I ran PET-OMat-S calculations in UPET for 17 point defects in crystals that contain zinc and collected their substitution energy, distance to the site's neighbours and change in volume per atom in the table below.

\begin{tabular}{lrrrrr}
\hline
crystal & crystal structure & defect & substitution energy (eV) & mean distance to neighbours (Å) & change in volume (\%) \\
\hline
ZnCN2 & I-42d & As-doped, cell of 32 atoms & 2.315 & 1.80 & 4.836 \\
ZnGaNO & Pca2\_1 & As-doped, cell of 32 atoms & 2.175 & 2.32 & 4.806 \\
MgZn2O3 & P3m1 & Au-doped, cell of 36 atoms & 6.939 & 2.29 & 1.720 \\
Mg2Zn2BeS5 & R3m & As-doped, cell of 40 atoms & 2.455 & 2.33 & 1.363 \\
LaZnHg2 & Heusler & Sn-doped, cell of 32 atoms & -0.738 & 3.26 & 1.243 \\
SrZn2P2 & P-3m1 & Ge-doped, cell of 30 atoms & 1.603 & 2.53 & 0.947 \\
Zn3HgS4 & Pm & As-doped, +2\% biaxial strain in the (010) plane, cell of 32 atoms & 1.973 & 2.41 & 0.770 \\
Zn2Sn2Sb3As & C2 & Bi-doped, cell of 32 atoms & 0.279 & 2.86 & 0.629 \\
ZnS & P6\_3mc & Ru-doped, cell of 32 atoms & 3.293 & 2.34 & 0.024 \\
Zn4TeS3 & P-43m & Br-doped, cell of 32 atoms & -0.022 & 2.67 & -0.481 \\
MgZnSe2 & P3m1 & Cu-doped, cell of 36 atoms & 1.288 & 2.47 & -0.545 \\
HfZn2 & cubic Laves & Ti-doped, cell of 24 atoms & 0.029 & 3.05 & -1.027 \\
ZnCd2S3 & P3m1 & Mg-doped, cell of 24 atoms & -1.585 & 2.46 & -1.086 \\
ZnTe & zinc blende & Se-doped, cell of 32 atoms & -0.368 & 2.53 & -1.292 \\
MgZnCdO3 & P2\_1/m & Cu-doped, cell of 24 atoms & 1.258 & 2.25 & -2.227 \\
ZnCdO2 & P-4m2 & Al-doped, cell of 32 atoms & -4.235 & 1.82 & -2.633 \\
ZnGeN2 & Pna2\_1 & B-doped, cell of 32 atoms & 0.157 & 1.63 & -3.638 \\
\hline
\end{tabular}

The substitution energy ranges from -4.235 eV for Al-doped ZnCdO2 to 6.939 eV for Au-doped MgZn2O3. As a rule in this table, a higher substitution energy goes together with a larger change in volume per atom. I note Cu-doped MgZnSe2 against Sn-doped LaZnHg2 as an exception: the substitution energy is 1.288 eV vs. -0.738 eV, so the substitution energy of Cu-doped MgZnSe2 is higher, while its change in volume per atom, -0.545 %, is smaller than the 1.243 % I get for Sn-doped LaZnHg2. I see the same break in the pattern for Cu-doped MgZnCdO3 compared with Br-doped Zn4TeS3. Cu-doped MgZnCdO3 has a higher substitution energy, 1.258 eV to -0.022 eV, while its change in volume per atom (-2.227 %) is smaller than that of Br-doped Zn4TeS3 (-0.481 %). Mean substitution energy: -1.521 eV for the 3 crystals that contain cadmium, 1.527 eV for the others.

I treat the defects as neutral and take the energies for exchange of atoms with the pure elements.